For 10 crystals that contain germanium, the density, formation energy and mean nearest-neighbour distance were calculated with PBE in GPAW 26.7.0, and the results are collected below. The mean atomic mass in the table is not a result of the calculations but follows directly from the formula.

```
crystal            density (g/cm³)  formation energy (eV/atom)  mean nearest-neighbour distance (Å)  mean atomic mass (u)
Zr2Ge2PI (P4mm)                6.4                       −0.68                                 2.75                 80.93
Si16Ge3C (P1)                  2.9                        0.07                                 2.26                 33.96
Si5GeSnC5 (Pm)                 4.2                        0.25                                 1.97                 32.65
GeBiSbSe4 (I-4m2)              6.2                       −0.19                                 2.86                102.75
GaGeBiTe4 (P2)                 6.0                       −0.11                                 2.78                123.10
Ge3Sn (Cmcm)                   5.2                        0.03                                 2.54                 84.15
Si3Ge13 (Cm)                   4.6                        0.02                                 2.46                 64.28
Ni3Pd3Si2Ge (P-6)              8.8                       −0.56                                 2.40                 69.35
Pd5IrSi2Ge (Amm2)             10.6                       −0.55                                 2.46                 94.79
ZrHfGe2 (Immm)                 9.0                       −0.54                                 2.76                103.74
```

The mean nearest-neighbour distance ranges from 1.97 Å for Si5GeSnC5 up to 2.86 Å for GeBiSbSe4. The mean nearest-neighbour distance and the mean atomic mass largely go together: a larger mean nearest-neighbour distance usually comes with a higher mean atomic mass. Zr2Ge2PI and Pd5IrSi2Ge provide a counterexample. The mean nearest-neighbour distance of Zr2Ge2PI is larger (2.75 Å against 2.46 Å), but the mean atomic mass of Zr2Ge2PI is lower (80.93 u against 94.79 u). Although the mean nearest-neighbour distance of Zr2Ge2PI (2.75 Å) is close to that of GaGeBiTe4 (2.78 Å), their mean atomic masses differ clearly: 80.93 u against 123.10 u. Whether each of these crystals can be made is not something these calculations can decide, and some of them have so far existed only on paper.